# Computed change in volume per atom and distance to the site's neighbours, point defects in crystals that contain gallium

Below are change in volume per atom and distance to the site's neighbours of 16 point defects in crystals that contain gallium. All values come from PBE calculations run in VASP.

```
crystal,crystal structure,defect,change in volume (%),mean distance to neighbours (Å)
Sc3GaN4,R-3m,"Co-doped, cell of 32 atoms",-1.502,2.120
Ga5As2PN2,Cm,20% Si,-0.760,1.768
Al2GaIn3Sb3As3,Cm,11.1% Ge,-0.587,2.632
GaAlSb2,P3m1,11.1% Zn,-0.461,2.650
Al3GaIn2N6,P3m1,"Si-doped, cell of 36 atoms",-0.135,1.827
Al3Ga2As3P2,Cm,12.5% S,0.362,2.477
Al2GaP3,Cm,"Ge-doped, cell of 24 atoms",0.592,2.440
GaIn4AsP4,R3m,"Ge-doped, cell of 30 atoms",0.708,2.608
AlGaInN3,Cm,"Zr-doped, cell of 36 atoms",0.793,2.069
Al5GaN6,P3m1,"O-doped, cell of 48 atoms",0.864,1.965
Al2Ga2BiAs3,Pm,12.5% Cd,0.967,2.689
AlGaIn2O6,R3,"Mg-doped, cell of 40 atoms",1.412,2.106
AlGa5As5P,Pm,"Ge-doped, cell of 24 atoms",1.442,2.521
GaInO3,R32,25% Ge,1.806,2.002
ScGaN2,R-3m,"Cd-doped, cell of 28 atoms",2.677,2.332
AlGa3P4,P-43m,16.7% Hg,2.692,2.506
```

The distance to the site's neighbours and the change in volume per atom show no clear relation in this table. The distance to the site's neighbours of Al3Ga2As3P2 with 12.5% S is 2.477 Å, that of AlGa3P4 with 16.7% Hg is 2.506 Å, nearly the same. The change in volume per atom is 0.362 % for Al3Ga2As3P2 with 12.5% S but 2.692 % for AlGa3P4 with 16.7% Hg. The change in volume per atom ranges from -1.502 % for Co-doped Sc3GaN4 to 2.692 % for AlGa3P4 with 16.7% Hg.